The table below lists the mean nearest-neighbour distance and surface energy of 9 films with (11-20) faces, calculated with PET-MAD-S 1.6 in UPET.

| crystal | crystal structure | film | mean nearest-neighbour distance (Å) | surface energy (J/m²) |
|---|---|---|---|---|
| Nb2CN(11-20) | P-3m1 | 10.5 Å | 2.155 | 3.1 |
| ZrHfN2(11-20) | P-6m2 | 4.7 Å | 2.115 | 2.7 |
| Zr2TaSiC4(11-20) | P3m1 | 8.5 Å | 2.000 | 1.7 |
| Al2Ga3P5(11-20) | R3m | 7.7 Å | 2.331 | 0.9 |
| MgAl7(11-20) | R-3m | 5.8 Å | 2.775 | 0.9 |
| YSi2(11-20) | P6/mmm | 6.1 Å | 2.582 | 0.8 |
| Al2Ga2InAs5(11-20) | R3m | 4.1 Å | 2.421 | 0.6 |
| AlGa2BAs4(11-20) | P3m1 | 7.7 Å | 2.282 | 0.5 |
| In2Bi(11-20) | P-6m2 | 13.6 Å | 3.166 | 0.2 |

In general, a higher surface energy goes with a smaller mean nearest-neighbour distance in this table, though not in every case. This does not hold for MgAl7(11-20) and AlGa2BAs4(11-20). The surface energy of MgAl7(11-20) is higher (0.9 J/m² against 0.5 J/m²), while its mean nearest-neighbour distance is larger (2.775 Å against 2.282 Å). The mean nearest-neighbour distance ranges from 2.000 Å for Zr2TaSiC4(11-20) to 3.166 Å for In2Bi(11-20).